Below are 7 crystals of three elements with their minimum direct gaps. The values come from calculations with HSE12s, run in VASP 6.6.1. Relaxation of the structures was done earlier, with r2SCAN+rVV10. The mean atomic mass is not a calculated result. It follows from the formula.

| crystal | structure | mean atomic mass (u) | minimum direct gap (eV) |
|---|---|---|---|
| Ge4Te3Se | Pm | 94 | 0.6 |
| Ge4TeSe3 | P2_1/m | 82 | 1.1 |
| Ga2PN | Amm2 | 46 | 0.9 |
| GaBN2 | P-6m2 | 27 | 3.2 |
| Al2PN | Amm2 | 25 | 1.1 |
| B2PN | Amm2 | 17 | 1.9 |
| AlBN2 | P-6m2 | 16 | 3.9 |

The minimum direct gap ranges from 0.6 eV for Ge4Te3Se to 3.9 eV for AlBN2. Crystals with a higher mean atomic mass mostly have a smaller minimum direct gap. The tendency does not hold for Ge4TeSe3 and Ga2PN. The mean atomic mass of Ge4TeSe3 is higher (82 u, against 46 u for Ga2PN). Its minimum direct gap is larger (1.1 eV, against 0.9 eV). Mean minimum direct gap of the 3 crystals that contain boron: 3.0 eV. Mean minimum direct gap of the others: 0.9 eV.